For 9 crystals that contain oxygen, the formation energy, maximum atomic spin moment and band gap on the k-point mesh were calculated with PBE+U, using VASP, and are listed in the table. Zero stands for any gap under 0.1 eV. The mean atomic mass in the table follows from the chemical formula alone.

```
crystal,formation energy (eV/atom),mean atomic mass (u),max. spin moment of an atom (μB),gap on the k-point mesh (eV)
LuV4Ag3O12 (C2/m),-2.06,44.7,1.0,0.00
Cs2V6O13 (C2/m),-2.42,37.1,1.1,1.53
Li2V3TeO8 (P6_3mc),-2.25,30.2,1.6,0.37
Sr6Y2V4O15 (C2),-3.03,42.5,1.9,1.52
Li4Cr3Ni3O12 (F222),-1.75,25.1,2.7,0.00
Sr5Cr4NiO14 (C2/m),-2.49,38.7,2.9,0.00
KMnMo2O8 (C2/m),-2.12,34.5,3.8,1.51
Sr3MnCoO6 (R-3c),-2.49,43.0,4.2,0.00
BaGdFe4O7 (P2_1),-2.23,48.5,6.8,1.82
```

Knowing the mean atomic mass of a crystal here says little about its maximum atomic spin moment. Taking only the 4 crystals that contain vanadium, the maximum atomic spin moment averages 1.4 μB. The remaining crystals average 4.1 μB.